# Crystals that contain nitrogen: band gap and electronic permittivity

The data set covers 10 crystals that contain nitrogen. Their band gap and electronic permittivity are computed values, from r2SCAN calculations run in the unnamed plane-wave code. Structures were taken as relaxed with PBEsol prior to the calculations reported here. The mean atomic mass is not a calculated result. It follows directly from the chemical formula.

| crystal | mean atomic mass (u) | band gap (eV) | electronic relative permittivity |
|---|---|---|---|
| Al2GaN3 (Cmc2_1) | 28 | 3.90 | 4.57 |
| GaAlN2 (Pmc2_1) | 31 | 3.54 | 4.76 |
| Ge3N4 (P6_3/m) | 39 | 2.60 | 4.81 |
| Hf3Si3N8 (P-6) | 52 | 2.79 | 5.13 |
| ScGaN2 (P3m1) | 36 | 2.68 | 5.92 |
| Hf3N4 (I-43d) | 84 | 2.23 | 6.01 |
| Hf3Si3N8 (R3) | 52 | 3.22 | 6.07 |
| ScGa2InN4 (P3m1) | 44 | 1.51 | 6.11 |
| Ca2VN3 (C2/c) | 29 | 2.01 | 6.36 |
| ScInN2 (R-3m) | 47 | 2.31 | 8.08 |

ScInN2 has the highest electronic permittivity of all entries, at 8.08. At the other end is Al2GaN3, with 4.57. Sorting the table by electronic permittivity shows that the band gap is mostly smaller where the electronic permittivity is higher, though not in every case. The trend does not hold for Hf3Si3N8 (R3) and Ge3N4. Although Hf3Si3N8 (R3) has the higher electronic permittivity of the two (6.07 versus 4.81), its band gap of 3.22 eV is larger than that of Ge3N4 (2.60 eV).